# Computed values of mean nearest-neighbour distance, effective hole mass, band gap and density for crystals that contain tellurium

GPAW calculations at the rSCAN level were carried out for 9 crystals that contain tellurium, and the resulting mean nearest-neighbour distance, effective hole mass, band gap and density are tabulated below.

```
crystal      structure  mean nearest-neighbour distance (Å)  hole mass (mₑ)  band gap (eV)  density (g/cm³)
Cs2TeBr6         Fm-3m                                2.982            1.69            2.2            4.303
Rb2TeBr6         Fm-3m                                2.959            1.54            2.1            4.056
Na2TeBr6         Fm-3m                                2.931            1.41            2.0            3.614
MgTe2             Pa-3                                2.827            0.55            1.4            5.224
ZnIn2Te4           I-4                                2.705            0.24            1.3            5.608
ZnGaInTe4          I-4                                2.670            0.24            1.4            5.600
MgZn2Te3          P3m1                                2.665            0.28            1.9            4.939
ZnTe       zinc blende                                2.641            0.22            1.8            5.649
TaCu3Te4         P-43m                                2.608            0.43            1.3            6.912
```

Crystals with a higher density tend to have a smaller mean nearest-neighbour distance. An exception is formed by Cs2TeBr6 and Na2TeBr6: the density of Cs2TeBr6 (4.303 g/cm³) is higher than that of Na2TeBr6 (3.614 g/cm³), yet its mean nearest-neighbour distance (2.982 Å) is larger than that of Na2TeBr6 (2.931 Å). Among the crystals listed, Cs2TeBr6 has the largest mean nearest-neighbour distance, at 2.982 Å, and TaCu3Te4 the smallest, at 2.608 Å.